Here are the calculated elastic constant C44 and longitudinal speed of sound of 10 crystals of space group P3m1. Method: MACE-MPA-0, run in MACE 0.3.16.

| crystal | C44 (GPa) | longitudinal speed of sound (km/s) |
|---|---|---|
| GeSiC2 | 101.36 | 8.66 |
| HfW2Mo3C6 | 104.58 | 6.92 |
| Al3As2P | 33.06 | 6.52 |
| Co2NiRu | 84.94 | 5.96 |
| GaIn2P3 | 27.70 | 5.01 |
| Co2CuW | 56.17 | 4.72 |
| Zn6TeSe2S3 | 21.25 | 4.39 |
| In2Co3Cu3Ag3Pd | 21.93 | 3.90 |
| ZnCd2Te3 | 11.45 | 3.19 |
| MnSnSbN | 4.47 | 3.09 |

A higher elastic constant C44 tends to go with a higher longitudinal speed of sound. The trend fails for HfW2Mo3C6 and GeSiC2. HfW2Mo3C6 has the higher elastic constant C44 of the two, 104.58 GPa against 101.36 GPa. Still, its longitudinal speed of sound is lower, at 6.92 km/s against 8.66 km/s. Across the table, the elastic constant C44 ranges from 4.47 GPa for MnSnSbN to 104.58 GPa for HfW2Mo3C6.